The table below collects the lattice parameter c, bulk modulus and minimum direct gap for 6 crystals of space group R-3, computed with r2SCAN+D3(BJ) in the unnamed plane-wave code.

```
crystal    c (Å)  bulk modulus (GPa)  minimum direct gap (eV)
Al2O3    13.3481               214.7                    7.021
MgGeO3   13.6899               193.0                    5.085
NaNbO3   15.3746                91.7                    4.595
Lu2O3    15.3564               136.3                    4.324
MgTiO3   13.8108               183.8                    4.096
MgSnO3   14.0383               164.1                    3.793
```

Here the ranking by lattice parameter c is the ranking by bulk modulus turned upside down, crystal for crystal. Nothing in the table has a bulk modulus above that of Al2O3, 214.7 GPa, or below that of NaNbO3, 91.7 GPa.